For 6 crystals that contain sodium, the volume per atom and formation energy were calculated with PET-OMat-S+D3(BJ). The program used was UPET. The table below shows the results. The mean atomic mass in the table is not a result of the calculations. It follows directly from the chemical formula.

```
crystal,structure,volume per atom (Å³),mean atomic mass (u),formation energy (eV/atom)
Na3AsS4,P-42_1c,20.90,34.02,-0.892
K3Na2Cl5,Immm,27.14,34.05,-2.146
Na2BrCl,R-3m,23.62,40.33,-1.951
CsNaPb2Cl6,P4/mmm,37.01,78.30,-1.611
CsNaPb2Br6,P4/mmm,42.37,104.97,-1.369
CsNaPb2I6,P4/mmm,50.74,133.17,-1.093
```

In this table, the formation energy and the mean atomic mass show no clear relation.